Computed volume per atom and Fermi velocity for crystals with the fcc structure

The table below gives the volume per atom and Fermi velocity of 10 crystals with the fcc structure. All values were obtained from PBE+rVV10L calculations carried out in VASP.

```
crystal  volume per atom (Å³)  mean Fermi velocity (×10⁵ m/s)
Bi                       31.2                          12.543
Sn                       27.5                          14.766
Ge                       19.6                          15.515
Au                       17.7                          13.289
Ti                       17.2                           3.419
Mo                       15.9                           5.413
Pt                       15.5                           4.184
Rh                       13.9                           5.987
Co                       10.8                           3.730
Ni                       10.7                           2.793
```

At 31.2 Å³, the volume per atom of Bi is the largest in the set. The smallest value, 10.7 Å³, belongs to Ni. Broadly speaking, the volume per atom follows the Fermi velocity: where one is higher, the other is usually larger. Rh and Ti depart from this pattern: with 5.987 ×10⁵ m/s against 3.419 ×10⁵ m/s, Rh has the higher Fermi velocity, yet its volume per atom of 13.9 Å³ is smaller than the 17.2 Å³ found for Ti. A further exception is Ge: its Fermi velocity of 15.515 ×10⁵ m/s is higher than that of Bi (12.543 ×10⁵ m/s), yet its volume per atom, 19.6 Å³, is smaller than the 31.2 Å³ found for Bi.